**Crystals that contain tin: Debye temperature and elastic constant C11**

Listed here are 20 crystals that contain tin together with their Debye temperature and elastic constant C11. The calculations used PBEsol as implemented in Quantum ESPRESSO.

| crystal | structure | elastic Debye temperature (K) | C11 (GPa) |
|---|---|---|---|
| GeSn3O8 | R-3 | 589.9 | 386 |
| CaSnO3 | cubic perovskite | 576.0 | 324 |
| TiSnO3 | cubic perovskite | 573.5 | 322 |
| Ba2ZrSnO6 | P4/mmm | 516.9 | 290 |
| Si7Sn | P-4m2 | 498.0 | 164 |
| GeSnO4 | I-4m2 | 477.6 | 293 |
| Al3Ni4Sn | Im-3m | 436.4 | 211 |
| ZrNiSn | half-Heusler | 394.9 | 259 |
| Si3Sn | P3m1 | 392.7 | 129 |
| Li2CuSn | F-43m | 349.9 | 83 |
| HfSnC2 | P-4m2 | 320.3 | 252 |
| Sr3SnO | Pm-3m | 308.5 | 97 |
| GeSnSe2 | P4/mmm | 289.0 | 109 |
| Ca2Sn | antifluorite | 263.4 | 66 |
| GeSn | zinc blende | 256.1 | 82 |
| SnO | rock salt | 245.2 | 167 |
| Sn3Te2S | P-3m1 | 238.9 | 91 |
| CuAgSn2 | P-3m1 | 233.3 | 117 |
| YSn3 | Cu3Au type | 195.6 | 81 |
| PtSn2 | fluorite | 190.4 | 150 |

GeSn3O8 and PtSn2 mark the two ends of the range in Debye temperature, with 589.9 K and 190.4 K. Crystals with a higher Debye temperature mostly have a higher elastic constant C11 as well. Compare Li2CuSn with SnO. Li2CuSn has the higher Debye temperature, 349.9 K against 245.2 K, and still its elastic constant C11 of 83 GPa is lower than the 167 GPa of SnO. Likewise, Ca2Sn has a higher Debye temperature than PtSn2, 263.4 K compared with 190.4 K, while its elastic constant C11 is lower, with 66 GPa for Ca2Sn and 150 GPa for PtSn2.